Values of mean nearest-neighbour distance and electron affinity are given for 9 films that contain tin. They were obtained from PBEsol calculations run in VASP.

```
crystal            crystal structure    film  mean nearest-neighbour distance (Å)  electron affinity (eV)
SnPb4TeS4(11-20)                 R3m   4.2 Å                               2.7038                    3.24
SnS2(110)                      I-42d  12.2 Å                               2.3623                    4.97
Cs2SnBr6(111)                  Fm-3m  18.7 Å                               2.8780                    4.81
SnPbTeS(11-20)                   R3m   4.3 Å                               2.7181                    3.50
SnO2(100)                       Pbcn   7.1 Å                               2.0114                    6.64
PbSnS2(110)                   P4/mmm   8.7 Å                               2.8013                    3.64
GeSnO4(100)                  P-42_1m   9.2 Å                               1.8980                    6.34
GeSn2Te2Se(11-20)               P3m1   6.4 Å                               2.7151                    4.22
SnSiO4(010)                     Cmmm  12.9 Å                               1.8493                    5.82
```

SnO2(100) has the largest electron affinity in the table, 6.64 eV. The smallest is that of SnPb4TeS4(11-20), 3.24 eV. Crystals with a larger mean nearest-neighbour distance tend to have a smaller electron affinity. A deviation: Cs2SnBr6(111) has mean nearest-neighbour distance 2.8780 Å and electron affinity 4.81 eV, while SnPb4TeS4(11-20) has mean nearest-neighbour distance 2.7038 Å and electron affinity 3.24 eV. Although the mean nearest-neighbour distance of Cs2SnBr6(111) is larger, its electron affinity is larger. SnO2(100) and SnSiO4(010) also depart from the tendency. SnO2(100) has the larger mean nearest-neighbour distance (2.0114 Å against 1.8493 Å), but its electron affinity, 6.64 eV, is larger than that of SnSiO4(010), 5.82 eV.